The table gives density and minimum direct gap of 9 crystals that contain selenium. These are calculated values, obtained with PBE+D3 in Quantum ESPRESSO. Note on the mass column: it is taken from the formula and was not calculated.

```
crystal           density (g/cm³)  minimum direct gap (eV)  mean atomic mass (u)
CaSe (rock salt)             3.83                    2.957                  59.5
SrSe (rock salt)             4.55                    2.769                  83.3
Al4Se3S (P3m1)               3.21                    2.116                  47.1
Zn4SeS3 (P-43m)              4.48                    1.871                  54.6
Al4Te2SeS (P3m1)             3.59                    1.289                  59.3
Zn3CdSe4 (P-43m)             5.40                    1.044                  78.1
Zn5CdSe6 (P3m1)              5.37                    0.903                  76.1
Zn2TeSe (R3m)                5.49                    0.544                  84.3
Sb2TeSe2 (R3m)               6.11                    0.336                 105.8
```

Crystals with a higher density mostly have a smaller minimum direct gap. An exception: SrSe has a higher density than Al4Te2SeS (4.55 g/cm³, 3.59 g/cm³), but a larger minimum direct gap (2.769 eV, 1.289 eV). CaSe and Al4Se3S are another exception. CaSe has the higher density (3.83 g/cm³ against 3.21 g/cm³), but its minimum direct gap is larger (2.957 eV against 2.116 eV).